## Table of density, Fermi velocity and maximum zone-centre phonon frequency without LO shift for crystals that contain zirconium

Values of density, Fermi velocity and maximum zone-centre phonon frequency without LO shift for 12 crystals that contain zirconium. They were calculated in GPAW with PBEsol. Mean atomic mass does not depend on the calculations. The formula fixes it.

```
crystal             mean atomic mass (u)  density (g/cm³)  mean Fermi velocity (×10⁵ m/s)  max. phonon at Γ, no LO shift (cm⁻¹)
ZrH (P4_2/mmc)                        46            6.057                           3.651                               1360.34
ZrNbC2 (P4/mmm)                       52            7.353                           6.702                                630.20
ZrCrN2 (P4/mmm)                       43            6.777                           5.808                                562.99
BaZrN2 (R-3m)                         64            6.841                           2.987                                561.44
ZrP (rock salt)                       61            5.663                           7.857                                334.01
ZrTaGe2 (R-3m)                       104            9.306                           4.499                                254.84
ZrTiIrMo (F-43m)                     107           11.040                           3.627                                250.70
ZrInFeCo (F-43m)                      80            9.066                           2.167                                229.90
Zr3Ag (Cu3Au type)                    95            7.764                           2.845                                199.18
ZrTa2 (I4/mmm)                       151           13.095                           3.700                                175.05
ZrRh (CsCl type)                      97            9.338                           5.584                                164.41
SrZrBi2 (R-3m)                       149            8.013                           5.686                                160.39
```

Maximum zone-centre phonon frequency without LO shift ranges from 160.39 cm⁻¹ for SrZrBi2 to 1360.34 cm⁻¹ for ZrH. A higher maximum zone-centre phonon frequency without LO shift mostly goes with a lower mean atomic mass in this table. Compare ZrTaGe2 with ZrInFeCo. ZrTaGe2 has the higher maximum zone-centre phonon frequency without LO shift (254.84 cm⁻¹ against 229.90 cm⁻¹), but its mean atomic mass is higher (104 u against 80 u).